The table below lists maximum gap near the Fermi level, substitution energy and change in volume per atom for 11 point defects in crystals that contain boron, calculated with r2SCAN in VASP.

```
crystal	crystal structure	defect	max. gap near the Fermi level (eV)	substitution energy (eV)	change in volume (%)
B5As2P3	Imm2	S-doped, cell of 30 atoms	1.1	2.040	0.00
BAs	zinc blende	Bi-doped, cell of 54 atoms	1.3	2.681	1.63
BN	zinc blende	Ga-doped, cell of 54 atoms	4.8	4.850	3.17
BP	zinc blende	Hg-doped, cell of 54 atoms	0.7	6.002	3.47
AlInB2P4	Amm2	Sn-doped, cell of 32 atoms	0.6	2.518	1.53
B12AsP	R3m	Si-doped, cell of 56 atoms	2.3	4.143	2.04
B2PN	R3m	Ga-doped, cell of 52 atoms	0.4	4.487	2.90
FeBO3	R-3c	Mn-doped, cell of 40 atoms	0.9	-0.924	-0.27
LiBO2	P2_1/c	Cl-doped, cell of 32 atoms	2.6	5.019	7.53
B3AsP2	Pmm2	Ge-doped, cell of 24 atoms	1.0	2.901	4.73
KNa2BN2	I4/mmm	Cu-doped, cell of 30 atoms	2.3	1.402	0.86
```

In most cases, the crystal with the higher substitution energy also has the larger change in volume per atom. Compare Ga-doped BN with Ge-doped B3AsP2: substitution energy 4.850 eV against 2.901 eV, so Ga-doped BN has the higher substitution energy. Its change in volume per atom, 3.17 %, is still smaller than the 4.73 % of Ge-doped B3AsP2. Change in volume per atom ranges from -0.27 % for Mn-doped FeBO3 to 7.53 % for Cl-doped LiBO2.